Results for single layers: ionisation energy, effective hole mass and effective electron mass

Here you will find 7 single layers together with their ionisation energy, effective hole mass and effective electron mass. Every value comes from a WC calculation run in SIESTA.

\begin{tabular}{lrrr}
\hline
crystal & ionisation energy (eV) & hole mass (mₑ) & electron mass (mₑ) \\
\hline
ZnCl2 & 7.65 & 1.14 & 0.6 \\
HfSn3S8 & 6.62 & 0.34 & 0.3 \\
ZrSn3S8 & 6.62 & 0.35 & 0.3 \\
TiSn3S8 & 6.47 & 0.31 & 0.4 \\
PbSeO3 & 6.33 & 0.84 & 0.5 \\
MnCl2 & 6.15 & 1.05 & 1.3 \\
PdSeO3 & 5.15 & 2.27 & 1.7 \\
\hline
\end{tabular}

Of the crystals in the table, 3 contain sulfur. Their mean effective electron mass is 0.3 mₑ, while the rest average 1.0 mₑ. Looking at effective hole mass and effective electron mass side by side, most crystals with a larger effective hole mass also show a larger effective electron mass. The trend does not hold for ZrSn3S8 and TiSn3S8. ZrSn3S8 has a larger effective hole mass than TiSn3S8 (0.35 mₑ and 0.31 mₑ). Its effective electron mass of 0.3 mₑ is still smaller than the 0.4 mₑ of TiSn3S8.